### Calculated maximum zone-centre phonon frequency without LO shift and volume per atom of crystals of space group R-3m

Below are 6 crystals of space group R-3m with their maximum zone-centre phonon frequency without LO shift and volume per atom. All values are calculated, with WC in SIESTA 5.4.2.

```
crystal,"max. phonon at Γ, no LO shift (cm⁻¹)",volume per atom (Å³)
CoCu,276.30,10.955
Sr3Bi2O8,699.98,16.882
ZnPbS2,278.60,20.524
MgGa2As2,273.56,21.616
MgGa2Sb2,251.38,26.388
BaPbCl6,263.99,28.180
```

The volume per atom ranges from 10.955 Å³ for CoCu to 28.180 Å³ for BaPbCl6. I find that a larger volume per atom usually goes with a lower maximum zone-centre phonon frequency without LO shift here. The tendency does not hold for Sr3Bi2O8 and CoCu. The volume per atom of Sr3Bi2O8 is larger (16.882 Å³ against 10.955 Å³), but its maximum zone-centre phonon frequency without LO shift (699.98 cm⁻¹) is higher than that of CoCu (276.30 cm⁻¹).